This table gives calculated values of density of states near the Fermi level, formation energy and lattice parameter a for 8 crystals of space group P4mm. The calculations were done with vdW-DF-cx in SIESTA.

| crystal | DOS within 0.2 eV of the Fermi level (states/eV per atom) | formation energy (eV/atom) | a (Å) |
|---|---|---|---|
| Cr4Te3Se | 0.804 | 0.07 | 3.57 |
| Mn4Te3Se | 0.803 | 0.03 | 3.62 |
| Fe4Te3Se | 0.665 | 0.02 | 3.56 |
| Ni3Ag3Sn2 | 0.612 | 0.01 | 4.07 |
| Cu4Te3Se | 0.572 | 0.05 | 3.78 |
| CuSnO2 | 0.464 | -0.90 | 3.89 |
| In2BiSb | 0.272 | 0.00 | 4.91 |
| CuSn3O4 | 0.221 | -1.22 | 3.87 |

Of the crystals in the table, Cr4Te3Se has the highest formation energy, at 0.07 eV/atom, and CuSn3O4 has the lowest, at -1.22 eV/atom. The density of states near the Fermi level and the formation energy tend to rise together in this table, although not without exception. Compare Fe4Te3Se with Cu4Te3Se. Although Fe4Te3Se has the higher density of states near the Fermi level of the two (0.665 states/eV per atom and 0.572 states/eV per atom), its formation energy of 0.02 eV/atom is lower than the 0.05 eV/atom of Cu4Te3Se. If we pick out the 3 crystals that contain tin, their average formation energy is -0.70 eV/atom. For the others, it is 0.03 eV/atom.